Surface energy and work function of films that contain tungsten

This table holds surface energy and work function for 10 films that contain tungsten. The calculations used PBE as implemented in Quantum ESPRESSO.

| crystal | crystal structure | film | surface energy (J/m²) | work function (eV) |
|---|---|---|---|---|
| WB(110) | I4_1/amd | 5.6 Å | 2.58 | 4.7 |
| WGe2(001) | I4/mmm | 4.1 Å | 1.40 | 4.5 |
| IrWO4(100) | Cmmm | 9.9 Å | 1.69 | 5.5 |
| Nb3W2Mo(11-20) | P3m1 | 6.8 Å | 2.72 | 4.6 |
| VWN2(10-10) | P-3m1 | 4.9 Å | 2.01 | 4.6 |
| W6Mo(11-20) | R-3 | 17.9 Å | 3.55 | 4.4 |
| W2Mo(001) | Fmmm | 20.2 Å | 3.22 | 4.8 |
| WMo2(001) | Fmmm | 13.5 Å | 2.90 | 4.5 |
| HfWO4(010) | Cmmm | 7.0 Å | 0.78 | 3.7 |
| Hf3WO8(010) | Cmmm | 3.5 Å | 1.13 | 4.9 |

There is no clear trend between surface energy and work function among these crystals. The mean surface energy is 3.10 J/m² for the 4 crystals that contain molybdenum and 1.60 J/m² for the rest.